# Table of density and volume per atom: crystals that contain nickel

Below are density and volume per atom for 14 crystals that contain nickel. The values come from vdW-DF-cx calculations run in VASP. Mean atomic masses come from the formulas, not from the calculations.

| crystal | structure | mean atomic mass (u) | density (g/cm³) | volume per atom (Å³) |
|---|---|---|---|---|
| NiPdGe2 | P2_1/m | 78 | 8.7 | 14.79 |
| Ta4NiPt | I422 | 163 | 16.5 | 16.37 |
| NiPdGe2 | Pmn2_1 | 78 | 8.7 | 14.80 |
| Ta8Ni3Pt | P422 | 152 | 15.9 | 15.82 |
| MnCo3Ni3Pt | P-4m2 | 75 | 11.1 | 11.25 |
| TiFe2Co2Ni7 | P-4m2 | 57 | 8.8 | 10.87 |
| Ta8NiPt3 | P422 | 174 | 17.1 | 16.89 |
| FeNi | CsCl type | 57 | 8.6 | 11.10 |
| Al2NiRu | P4/mmm | 53 | 7.1 | 12.55 |
| Ta2Ni | I4/mcm | 140 | 15.2 | 15.29 |
| NiPtRhRu | Pmmm | 114 | 14.4 | 13.24 |
| Fe2Co2Ni7Cu | P-4m2 | 59 | 9.2 | 10.64 |
| NiMo | CsCl type | 77 | 9.9 | 13.01 |
| Al2NiRu | I4/mmm | 53 | 7.1 | 12.56 |

The table shows a tendency: a larger volume per atom goes mostly with a higher mean atomic mass. Al2NiRu (P4/mmm) and Fe2Co2Ni7Cu go against this. Al2NiRu (P4/mmm) has the larger volume per atom (12.55 Å³ against 10.64 Å³), yet its mean atomic mass is lower: 53 u against 59 u. Of all entries, Ta8NiPt3 shows the largest volume per atom (16.89 Å³) and Fe2Co2Ni7Cu the smallest (10.64 Å³).

These results say nothing about whether each crystal can be made. A few exist only on paper.